For 14 bismuth-doped crystals, we calculated the distance to the site's neighbours and maximum gap near the Fermi level with PBE, using VASP, and the results are collected in the table below.

| crystal | crystal structure | defect | mean distance to neighbours (Å) | max. gap near the Fermi level (eV) |
|---|---|---|---|---|
| GaTe | – | Bi-doped, sheet, cell of 36 atoms | 2.7181 | 1.28 |
| Si | P6_3/mmc | Bi-doped, cell of 36 atoms | 2.6573 | 0.26 |
| CdPb2SeS2 | P3m1 | Bi-doped, cell of 24 atoms | 2.9209 | 0.63 |
| Ge3N4 | P6_3/m | Bi-doped, cell of 28 atoms | 2.1590 | 0.60 |
| HfSiO4 | I4_1/amd | Bi-doped, cell of 36 atoms | 2.3122 | 3.49 |
| Si4SnC5 | I-4m2 | Bi-doped, cell of 50 atoms | 2.2047 | 1.13 |
| ZrO2 | P4_2/nmc | Bi-doped, cell of 24 atoms | 2.2235 | 3.04 |
| SiC | I-4m2 | Bi-doped, +0.5% biaxial strain in the (001) plane, cell of 32 atoms | 2.1719 | 1.38 |
| HfTiO4 | I-4m2 | Bi-doped, cell of 30 atoms | 2.2154 | 1.24 |
| ZnHgC2O6 | R-3 | Bi-doped, cell of 40 atoms | 2.4241 | 1.67 |
| Si3SnC4 | R3m | Bi-doped, cell of 32 atoms | 2.2163 | 0.49 |
| Mg2ZnCdO4 | R3m | Bi-doped, cell of 32 atoms | 2.4260 | 1.49 |
| Mg2ZnO3 | P-3m1 | Bi-doped, cell of 24 atoms | 2.3666 | 2.08 |
| ZnSnO3 | R3c | Bi-doped, cell of 40 atoms | 2.2363 | 0.80 |

The maximum gap near the Fermi level ranges from 0.26 eV for Bi-doped Si up to 3.49 eV for Bi-doped HfSiO4. The data give no clear sign that the distance to the site's neighbours depends on the maximum gap near the Fermi level in this set. The 7 crystals that contain oxygen have a mean maximum gap near the Fermi level of 1.97 eV, while the others average 0.82 eV.